The table below lists the mean nearest-neighbour distance, minimum direct gap and density of 7 crystals of space group Fm-3m, calculated with vdW-DF2 in SIESTA 5.4.2.

```
crystal    mean nearest-neighbour distance (Å)  minimum direct gap (eV)  density (g/cm³)
Cs2SiF6                                   2.08                     7.00            3.776
RbKMg2F6                                  2.24                     6.73            3.383
RbKCa2F6                                  2.45                     6.04            2.868
RbKZn2F6                                  2.28                     3.99            4.117
LiInTl2F6                                 2.34                     3.95            6.602
RbKCd2F6                                  2.45                     3.10            4.168
Rb2PtCl6                                  2.69                     1.37            3.684
```

Of the crystals listed, Rb2PtCl6 has the largest mean nearest-neighbour distance, at 2.69 Å, and Cs2SiF6 has the smallest, at 2.08 Å. Crystals with a larger minimum direct gap generally have a smaller mean nearest-neighbour distance. Against this tendency, the mean nearest-neighbour distance of RbKCa2F6 is larger than that of LiInTl2F6, 2.45 Å as opposed to 2.34 Å, even though RbKCa2F6 has the larger minimum direct gap of the two (6.04 eV as opposed to 3.95 eV).